### Crystals of space group Pm that contain lead: density and volume per atom

With PBEsol in the unnamed code, the density and volume per atom were calculated for 8 crystals of space group Pm that contain lead. The table collects the results. The column for mean atomic mass comes straight from the formula of each crystal, not from the calculations.

| crystal | density (g/cm³) | mean atomic mass (u) | volume per atom (Å³) |
|---|---|---|---|
| Si7PbC8 | 4.7 | 31.24 | 11.2 |
| VPbN2F2 | 6.5 | 54.03 | 13.9 |
| Si4Ge3Sn2Pb2C5 | 6.2 | 65.13 | 17.5 |
| Ba2SrPb3O9 | 8.0 | 75.19 | 15.6 |
| SiGe18Pb | 5.5 | 77.13 | 23.5 |
| Ba2SrPbI2Cl2F4 | 5.5 | 80.85 | 24.4 |
| Sn2Pb6TeSe5S2 | 7.7 | 129.20 | 28.0 |
| BaCa7Pb16 | 8.5 | 155.54 | 30.5 |

Of all entries, BaCa7Pb16 has the largest volume per atom (30.5 Å³) and Si7PbC8 the smallest (11.2 Å³). As a tendency, volume per atom and mean atomic mass rise together. Entries with a larger volume per atom generally show a higher mean atomic mass. One exception is Si4Ge3Sn2Pb2C5: its volume per atom is larger than that of Ba2SrPb3O9 (17.5 Å³ against 15.6 Å³), yet its mean atomic mass is lower, at 65.13 u against 75.19 u.